Computed values of mean nearest-neighbour distance, density of states near the Fermi level and formation energy for crystals of space group F-43m that contain magnesium

Using r2SCAN in the unnamed code, the mean nearest-neighbour distance, density of states near the Fermi level and formation energy were calculated for 10 crystals of space group F-43m that contain magnesium, and these values make up the table below. The mean atomic mass in the table is not a result of the calculations, since it follows directly from the chemical formula.

```
crystal   mean atomic mass (u)  mean nearest-neighbour distance (Å)  DOS within 0.2 eV of the Fermi level (states/eV per atom)  formation energy (eV/atom)
Mg2GaTl                   80.7                                 3.08                                                        0.4                       0.109
CaNdMg4                   46.9                                 3.27                                                        1.4                      -0.110
CaYMg4                    37.7                                 3.22                                                        0.6                      -0.111
CaMg4Sc                   30.4                                 3.16                                                        0.7                      -0.034
Mg2InTl                   92.0                                 3.18                                                        0.4                       0.061
CaLaMg4                   46.0                                 3.27                                                        0.6                      -0.136
Mg2TlCd                   91.3                                 3.12                                                        0.4                       0.079
Mg2ZnTl                   79.6                                 3.02                                                        0.4                       0.135
Mg2AlTl                   70.0                                 3.07                                                        0.4                       0.177
LiMgAuSn                  86.7                                 2.87                                                        0.1                      -0.421
```

The density of states near the Fermi level and the mean nearest-neighbour distance appear to be linked, since a higher density of states near the Fermi level generally comes with a larger mean nearest-neighbour distance in this set. An example that breaks the trend is CaMg4Sc, whose density of states near the Fermi level of 0.7 states/eV per atom is higher than the 0.6 states/eV per atom of CaYMg4, but whose mean nearest-neighbour distance of 3.16 Å is smaller than the 3.22 Å of CaYMg4. Moving down the group in Mg2AlTl 3.07 Å, Mg2GaTl 3.08 Å, Mg2InTl 3.18 Å, where only one element is varied, the mean nearest-neighbour distance becomes larger with each step.